**Crystals that contain molybdenum, calculated density and mean nearest-neighbour distance**

Calculated values (SevenNet-l3i5, SevenNet) of the density and mean nearest-neighbour distance for 14 crystals that contain molybdenum follow.

```
crystal	density (g/cm³)	mean nearest-neighbour distance (Å)
ReMoO6 (P4mm)	5.6	1.855
MoTeO6 (P4mm)	4.6	1.880
TiMo4N5 (R-3m)	8.2	2.152
NbMoN2 (P3m1)	8.4	2.197
ZrMoN2 (P-6m2)	7.9	2.235
TiAl2Mo3C2 (P3m1)	6.3	2.279
TiCo2Mo2Si3 (Cmcm)	6.9	2.352
NiMo6S8 (R-3)	5.5	2.357
Mo3AsP2 (R32)	7.7	2.478
Ta2Co9Mo (R3m)	11.5	2.480
Ta2Co9Mo (R-3m)	11.5	2.486
CoRu3Mo2 (Cm)	10.8	2.605
RuMo (R-3m)	11.0	2.763
NbMo (CsCl type)	9.2	2.809
```

The tendency is clear but not strict: a higher density usually means a larger mean nearest-neighbour distance. Compare TiMo4N5 with NiMo6S8: density 8.2 g/cm³ against 5.5 g/cm³, mean nearest-neighbour distance 2.152 Å against 2.357 Å. The density of TiMo4N5 is higher, yet its mean nearest-neighbour distance is smaller. Likewise, Ta2Co9Mo (R3m) and NbMo do not follow the trend. Of the two, Ta2Co9Mo (R3m) has the higher density (11.5 g/cm³ against 9.2 g/cm³), while its mean nearest-neighbour distance, 2.480 Å, is smaller than the 2.809 Å of NbMo.